### A computational survey of electron affinity, band gap and ionisation energy in films that contain silicon

We report the electron affinity, band gap and ionisation energy of 7 films that contain silicon. All values were obtained from PBEsol calculations performed with SIESTA. Structural relaxation preceded the present calculations and was carried out with LDA.

```
crystal	crystal structure	film	electron affinity (eV)	band gap (eV)	ionisation energy (eV)
HfSiO4(110)	I4_1/amd	4.6 Å	3.639	4.1	7.745
ZrSiO4(110)	I4_1/amd	9.3 Å	3.378	4.3	7.693
MgSiO3(001)	Pnma	4.8 Å	2.435	3.6	5.997
Si2GeN4(010)	P2_1/m	7.4 Å	4.760	0.9	5.697
NbSiC2(10-10)	P6_3mc	5.5 Å	4.894	0.0	5.002
Si2Ge2SnC(100)	Imm2	3.8 Å	4.061	0.8	4.894
SiGe2C(11-20)	R3m	3.5 Å	4.049	0.7	4.771
```

Of all entries, NbSiC2(10-10) shows the largest electron affinity, 4.894 eV, whereas the electron affinity of MgSiO3(001), 2.435 eV, is the smallest. Crystals with a larger electron affinity tend to have a smaller band gap. A counterexample is given by Si2GeN4(010) and SiGe2C(11-20). With an electron affinity of 4.760 eV, Si2GeN4(010) exceeds SiGe2C(11-20) (4.049 eV) in this respect, but its band gap, 0.9 eV, is larger than the 0.7 eV found for SiGe2C(11-20). Averaged over the 3 crystals that contain oxygen, the electron affinity is 3.151 eV. The other crystals average 4.441 eV.